**Computed volume per atom, formation energy and density for crystals of three elements**

The volume per atom, formation energy and density shown here for 12 crystals of three elements were not measured but calculated, with MACE-MPA-0 as implemented in MACE. The mean atomic mass given in the table was not a result of the calculations but followed directly from the chemical formula.

```
crystal   structure  volume per atom (Å³)  formation energy (eV/atom)  mean atomic mass (u)  density (g/cm³)
NbWMo          P3m1                16.587                       -0.06                124.23           12.437
GaIn2Sb3      I-4m2                33.915                       -0.13                110.77            5.424
NiIrGe     P6_3/mmc                13.094                       -0.16                107.85           13.677
WMoGe2        P-3m1                15.745                        0.09                106.26           11.207
Ni2AgTe4     spinel                24.620                       -0.17                105.09            7.088
ZrRuSi        P-62m                16.157                       -0.95                 73.46            7.550
HfSnO4         Pnc2                12.361                       -2.73                 60.20            8.087
Zn3CdS4       P-43m                21.601                       -0.76                 54.60            4.197
YInO3          P3m1                13.436                       -2.60                 50.34            6.222
HfTi3N4       P-6m2                10.043                       -1.72                 47.26            7.815
TiSiN        I4_1md                11.387                       -0.59                 29.99            4.373
Si3GeO8          C2                15.703                       -2.68                 23.74            2.510
```

Crystals with a higher formation energy generally also had a higher mean atomic mass. An exception to this tendency was TiSiN: its formation energy was higher than that of HfSnO4 (-0.59 eV/atom against -2.73 eV/atom), yet its mean atomic mass was lower (29.99 u against 60.20 u).